For 11 crystals of three elements, the following table gives the densities of states near the Fermi level as calculated with PW91 in FLEUR. The atomic positions and cell shapes were relaxed in advance, using rev-vdW-DF2. We did not calculate the mean atomic mass. It is simply worked out from the chemical formula.

```json
[
  {"crystal": "TaReTe4 (P-6m2)", "mean atomic mass (u)": 146, "DOS within 0.2 eV of the Fermi level (states/eV per atom)": 0.8},
  {"crystal": "TaReSe4 (P-6m2)", "mean atomic mass (u)": 114, "DOS within 0.2 eV of the Fermi level (states/eV per atom)": 0.8},
  {"crystal": "Ga2Ge2S5 (P-3m1)", "mean atomic mass (u)": 49, "DOS within 0.2 eV of the Fermi level (states/eV per atom)": 0.1},
  {"crystal": "TaWTe4 (P-6m2)", "mean atomic mass (u)": 146, "DOS within 0.2 eV of the Fermi level (states/eV per atom)": 0.5},
  {"crystal": "TaReS4 (P-6m2)", "mean atomic mass (u)": 83, "DOS within 0.2 eV of the Fermi level (states/eV per atom)": 0.7},
  {"crystal": "TiSeS (P3m1)", "mean atomic mass (u)": 53, "DOS within 0.2 eV of the Fermi level (states/eV per atom)": 0.2},
  {"crystal": "Zn4Se3S (Pmm2)", "mean atomic mass (u)": 66, "DOS within 0.2 eV of the Fermi level (states/eV per atom)": 0.1},
  {"crystal": "AlCuSe2 (Amm2)", "mean atomic mass (u)": 62, "DOS within 0.2 eV of the Fermi level (states/eV per atom)": 0.2},
  {"crystal": "Hg3SnS4 (P4/mmm)", "mean atomic mass (u)": 106, "DOS within 0.2 eV of the Fermi level (states/eV per atom)": 0.3},
  {"crystal": "ReWSe4 (P-6m2)", "mean atomic mass (u)": 114, "DOS within 0.2 eV of the Fermi level (states/eV per atom)": 0.6},
  {"crystal": "NbWTe4 (P-6m2)", "mean atomic mass (u)": 131, "DOS within 0.2 eV of the Fermi level (states/eV per atom)": 0.6}
]
```

If we split the table, the 4 crystals that contain rhenium come to a mean density of states near the Fermi level of 0.7 states/eV per atom, against 0.3 states/eV per atom for all others. A higher density of states near the Fermi level mostly goes with a higher mean atomic mass here, although the trend is not strict. Not all crystals follow this pattern. The density of states near the Fermi level is higher for TaReSe4 (0.8 states/eV per atom) than for TaWTe4 (0.5 states/eV per atom), whereas the mean atomic mass of TaReSe4 (114 u) is lower than that of TaWTe4 (146 u).